The following table gathers calculated distance to the site's neighbours, change in volume per atom and substitution energy for 12 point defects in crystals that contain platinum. The calculations were performed in the unnamed plane-wave code at the r2SCAN+rVV10 level.

| crystal | crystal structure | defect | mean distance to neighbours (Å) | change in volume (%) | substitution energy (eV) |
|---|---|---|---|---|---|
| Pt2Sn3S10 | C2/m | Br-doped, cell of 45 atoms | 2.84 | 0.871 | 0.47 |
| Nb3Pt | Pm-3n | Ni-doped, cell of 32 atoms | 2.84 | −0.654 | 1.55 |
| CuPt7 | Fm-3m | Pd-doped, cell of 32 atoms | 2.74 | −0.129 | 0.01 |
| YScPt2Bi2 | P-4m2 | Sb-doped, cell of 24 atoms | 2.74 | −0.722 | −0.70 |
| PtSi | Pnma | Ag-doped, cell of 32 atoms | 2.70 | 0.689 | 2.42 |
| Ni3Pt | Cu3Au type | Mn-doped, cell of 32 atoms | 2.58 | 0.740 | −0.94 |
| PtTe2 | CdI2 type | Fe-doped, cell of 27 atoms | 2.56 | −1.773 | 1.18 |
| Al2Pt | antifluorite | Fe-doped, cell of 48 atoms | 2.50 | −0.355 | 3.16 |
| Pt2Si3 | P6_3/mmc | Ni-doped, cell of 40 atoms | 2.40 | −1.180 | 0.41 |
| Al6Ni2CuPt | P3m1 | Si-doped, cell of 30 atoms | 2.40 | −0.694 | 0.46 |
| Pt2Bi2O7 | Fd-3m | Cr-doped, cell of 44 atoms | 1.98 | −1.010 | −4.35 |
| CoPtO2 | R-3m | Ni-doped, cell of 28 atoms | 1.95 | 0.661 | 0.68 |

One looks in vain here for a systematic link between the change in volume per atom and the substitution energy. The extremes of substitution energy are found in Fe-doped Al2Pt (3.16 eV) and Cr-doped Pt2Bi2O7 (−4.35 eV).

Only neutral defects are considered here, and their energies assume that atoms are exchanged with the pure elements.